**Mean nearest-neighbour distance, formation energy and density of states near the Fermi level of crystals of space group Pm**

Below, 11 crystals of space group Pm are listed together with their mean nearest-neighbour distance, formation energy and density of states near the Fermi level. All values were computed in the unnamed plane-wave code with r2SCAN.

```json
[
  {"crystal": "Ge5C3", "mean nearest-neighbour distance (Å)": 2.04, "formation energy (eV/atom)": 0.55, "DOS within 0.2 eV of the Fermi level (states/eV per atom)": 0.1},
  {"crystal": "Co3Ru3WMo", "mean nearest-neighbour distance (Å)": 2.56, "formation energy (eV/atom)": 0.04, "DOS within 0.2 eV of the Fermi level (states/eV per atom)": 0.6},
  {"crystal": "Ni4SiGe3", "mean nearest-neighbour distance (Å)": 2.31, "formation energy (eV/atom)": -0.31, "DOS within 0.2 eV of the Fermi level (states/eV per atom)": 0.3},
  {"crystal": "Ni3PtSiGe3", "mean nearest-neighbour distance (Å)": 2.35, "formation energy (eV/atom)": -0.36, "DOS within 0.2 eV of the Fermi level (states/eV per atom)": 0.3},
  {"crystal": "Nb3Ir3Si2GeSn", "mean nearest-neighbour distance (Å)": 2.49, "formation energy (eV/atom)": -0.39, "DOS within 0.2 eV of the Fermi level (states/eV per atom)": 0.6},
  {"crystal": "Ni2PdIrSi2Ge2", "mean nearest-neighbour distance (Å)": 2.35, "formation energy (eV/atom)": -0.43, "DOS within 0.2 eV of the Fermi level (states/eV per atom)": 0.3},
  {"crystal": "PdRu3Si2Ge2", "mean nearest-neighbour distance (Å)": 2.44, "formation energy (eV/atom)": -0.46, "DOS within 0.2 eV of the Fermi level (states/eV per atom)": 0.4},
  {"crystal": "HfTiIr2Si4", "mean nearest-neighbour distance (Å)": 2.42, "formation energy (eV/atom)": -0.51, "DOS within 0.2 eV of the Fermi level (states/eV per atom)": 0.5},
  {"crystal": "Pt3RuSiGe3", "mean nearest-neighbour distance (Å)": 2.45, "formation energy (eV/atom)": -0.52, "DOS within 0.2 eV of the Fermi level (states/eV per atom)": 0.2},
  {"crystal": "NiPdIr2Si4", "mean nearest-neighbour distance (Å)": 2.37, "formation energy (eV/atom)": -0.63, "DOS within 0.2 eV of the Fermi level (states/eV per atom)": 0.2},
  {"crystal": "Zr2TiPdSi4", "mean nearest-neighbour distance (Å)": 2.53, "formation energy (eV/atom)": -0.66, "DOS within 0.2 eV of the Fermi level (states/eV per atom)": 0.5}
]
```

A higher density of states near the Fermi level is, for most entries, accompanied by a larger mean nearest-neighbour distance. Ni4SiGe3 and Pt3RuSiGe3 run counter to this tendency. With 0.3 states/eV per atom, Ni4SiGe3 has a higher density of states near the Fermi level than Pt3RuSiGe3 with 0.2 states/eV per atom, but a smaller mean nearest-neighbour distance: 2.31 Å compared with 2.45 Å. Among these crystals, Co3Ru3WMo has the largest mean nearest-neighbour distance (2.56 Å) and Ge5C3 the smallest mean nearest-neighbour distance (2.04 Å). Calculations of this kind do not show whether all of these crystals can be made, and some of them exist only on paper.